## Table of ionisation energy, electron affinity, band gap and surface energy for films with (11-20) faces

For each of 9 films with (11-20) faces the table gives ionisation energy, electron affinity, band gap and surface energy from PBE calculations run in ABINIT.

| crystal | crystal structure | film | ionisation energy (eV) | electron affinity (eV) | band gap (eV) | surface energy (J/m²) |
|---|---|---|---|---|---|---|
| Li2NbBiO6(11-20) | R-3 | 7.9 Å | 7.028 | 6.1 | 0.91 | 0.9 |
| Al5AsP4(11-20) | R3m | 5.9 Å | 5.503 | 5.1 | 0.39 | 0.9 |
| AlGaInP3(11-20) | P3m1 | 6.0 Å | 5.484 | 4.8 | 0.66 | 0.7 |
| SiSnC2(11-20) | R3m | 10.0 Å | 4.979 | 4.6 | 0.40 | 1.8 |
| Al5Sb2P3(11-20) | R3m | 8.2 Å | 5.128 | 4.2 | 0.89 | 0.6 |
| Zn3Se2S(11-20) | P3m1 | 8.0 Å | 5.832 | 3.8 | 2.01 | 0.3 |
| MgAlGaO4(11-20) | R3m | 4.8 Å | 6.445 | 3.7 | 2.70 | 0.7 |
| AlBN2(11-20) | R3m | 5.7 Å | 5.310 | 2.7 | 2.62 | 0.7 |
| Li4SeS(11-20) | R-3m | 4.2 Å | 5.182 | 2.0 | 3.21 | 0.4 |

The largest band gap belongs to Li4SeS(11-20), at 3.21 eV, and the smallest band gap to Al5AsP4(11-20), at 0.39 eV. A larger band gap generally goes with a smaller electron affinity here, though not in every case.

An exception: Li2NbBiO6(11-20) has a larger band gap than SiSnC2(11-20) (0.91 eV against 0.40 eV), yet its electron affinity is larger (6.1 eV against 4.6 eV). If the table is split, the 3 crystals that contain phosphorus come to a mean band gap of 0.65 eV, the rest to 1.98 eV.